The table lists the maximum shift of a host atom and outward shift of the neighbours of 17 point defects in crystals that contain silicon, calculated with GFN1-xTB in tblite 0.8.0.

```
crystal    crystal structure                                                                                              defect  max. shift of a host atom (Å)  mean outward shift of neighbours (Å)
SiGe                   P-6m2                                                Si vacancy (next to 1 Ge and 3 Si), cell of 31 atoms                           0.77                                  0.50
Si2GeN4                 Imma                                                          Si vacancy (6-fold site), cell of 27 atoms                           0.68                                  0.43
Si7Sn                  P-4m2                                                   Sn-on-Si antisite (site 1 of 4), cell of 32 atoms                           0.28                                  0.20
Si2Ge9Sn                P3m1                                                   Sn-on-Si antisite (site 1 of 2), cell of 36 atoms                           0.18                                  0.18
Si2Ge3Sn               I-4m2  Sn-on-Ge antisite (next to 2 Si and 2 Sn), +1% biaxial strain in the (001) plane, cell of 54 atoms                           0.16                                  0.15
SiGeSn2                  R3m                                                                 Si-on-Ge antisite, cell of 28 atoms                           0.03                                 -0.03
Si3Ge5                 P-43m                                                  Si-on-Ge antisite (next to 4 Ge), cell of 32 atoms                           0.03                                 -0.03
Si3Ge4Sn                P3m1                                                          Ge vacancy (site 4 of 4), cell of 31 atoms                           0.25                                 -0.08
SiGe7                   Amm2                                                          Ge vacancy (site 1 of 5), cell of 31 atoms                           0.17                                 -0.12
Si3Ge7                   R3m                                                          Ge vacancy (site 5 of 7), cell of 29 atoms                           0.13                                 -0.13
Si5SnC6                 P3m1                                                           C vacancy (site 5 of 6), cell of 47 atoms                           0.53                                 -0.16
SiGe2Sn                   Cm                                                   Si-on-Sn antisite (site 2 of 3), cell of 36 atoms                           0.19                                 -0.18
Si3Sn                   Cmcm                                                                 Si-on-Sn antisite, cell of 32 atoms                           0.20                                 -0.19
Si3Ge5Sn2               Imm2                                                          Si vacancy (site 1 of 2), cell of 29 atoms                           0.39                                 -0.27
SiGe3Sn2                P3m1                                                Ge vacancy (next to 1 Ge and 3 Sn), cell of 23 atoms                           0.61                                 -0.42
Si2Sn                   P3m1                                                Si vacancy (next to 1 Si and 3 Sn), cell of 23 atoms                           0.63                                 -0.54
SiGe6                   R-3m                                                          Ge vacancy (site 5 of 6), cell of 55 atoms                           2.33                                 -0.64
```

The maximum shift of a host atom varies without clear dependence on the outward shift of the neighbours in this table.